**Substitution energy and change in volume per atom of calcium-doped crystals**

Each row of the table belongs to one of 17 calcium-doped crystals and shows its substitution energy and change in volume per atom, as VASP 6.6.1 calculates them with PBEsol.

| crystal | crystal structure | defect | substitution energy (eV) | change in volume (%) |
|---|---|---|---|---|
| SnS2 | I4_1/amd | Ca-doped, cell of 24 atoms | -0.42 | 3.560 |
| LiNbO3 | R3c | Ca-doped, cell of 40 atoms | 7.87 | 3.245 |
| TaFePb2O6 | Fm-3m | Ca-doped, cell of 40 atoms | -1.89 | 2.437 |
| Mg2Si | antifluorite | Ca-doped, cell of 24 atoms | -0.28 | 2.412 |
| Sc3In2N5 | C2/m | Ca-doped, cell of 30 atoms | 2.91 | 1.546 |
| InSb | zinc blende | Ca-doped, cell of 32 atoms | -0.22 | 1.293 |
| CdSe | wurtzite | Ca-doped, cell of 36 atoms | -2.22 | 1.146 |
| NaInF4 | R-3m | Ca-doped, cell of 24 atoms | -1.10 | 0.895 |
| YSb | zinc blende | Ca-doped, cell of 32 atoms | 0.93 | 0.589 |
| NaLaTi2O6 | I-42m | Ca-doped, cell of 40 atoms | -2.46 | 0.316 |
| Cs2NaLaCl6 | Fm-3m | Ca-doped, cell of 40 atoms | 0.42 | 0.101 |
| LaPd2Sb2 | P4/nmm | Ca-doped, cell of 30 atoms | 0.96 | -0.092 |
| LaSb | rock salt | Ca-doped, cell of 32 atoms | 1.07 | -0.202 |
| BaAu5 | P6/mmm | Ca-doped, cell of 36 atoms | 0.25 | -1.199 |
| BaMg2 | P6_3/mmc | Ca-doped, cell of 36 atoms | 0.05 | -1.206 |
| BaIr2P2 | I4/mmm | Ca-doped, cell of 25 atoms | 0.73 | -1.789 |
| BaSrPt2As2 | P-3m1 | Ca-doped, cell of 24 atoms | 0.17 | -1.847 |

The change in volume per atom does not follow the substitution energy in any clear way here. The lowest substitution energy belongs to Ca-doped NaLaTi2O6 (-2.46 eV), the highest substitution energy to Ca-doped LiNbO3 (7.87 eV). The defect energies refer to neutral defects, with atoms exchanged with the pure elements.